For 18 crystals of space group Pmm2 that contain phosphorus, the lattice parameter a, Poisson's ratio and Young's modulus were calculated with PET-OMat-S in UPET 0.3.1. The results are given in the following table.

```
crystal	a (Å)	Poisson's ratio	Young's modulus (GPa)
Al6Sb3AsP2	4.1680	0.26	86.58
ZnSnAsP	4.1438	0.26	86.06
AlGaIn2AsP3	4.0884	0.27	90.68
TaNb3As2P2	3.4027	0.27	244.77
MgCdPCl	4.3751	0.30	34.42
VRe3P4	3.2238	0.30	274.34
SrCdPCl	4.8357	0.31	37.37
Ta2NbCrP4	3.2829	0.26	266.17
In3SbP2	4.3676	0.27	65.71
Ga6Sb5P	4.3154	0.24	74.53
In6Sb5P	4.6138	0.28	51.11
Al4As3P	4.0131	0.26	103.22
Al6Sb5P	4.3176	0.26	75.63
GaTlAsP	4.1414	0.27	71.83
In4Sb3P	4.5690	0.28	53.67
TaCrMo2P4	3.1867	0.25	303.38
Al6Sb3As2P	4.1992	0.26	83.54
Nb3VP4	3.2998	0.23	276.11
```

The Young's modulus tends to decrease as the lattice parameter a increases. Crystals whose lattice parameter a is larger mostly show a lower Young's modulus. The tendency is not followed by Al6Sb3As2P and GaTlAsP. Here Al6Sb3As2P has the larger lattice parameter a, 4.1992 Å compared with 4.1414 Å, while its Young's modulus of 83.54 GPa is higher than the value of 71.83 GPa for GaTlAsP. Where only one element changes, moving down a group of the periodic table, the Young's modulus falls at each step: Al6Sb5P 75.63 GPa, Ga6Sb5P 74.53 GPa, In6Sb5P 51.11 GPa.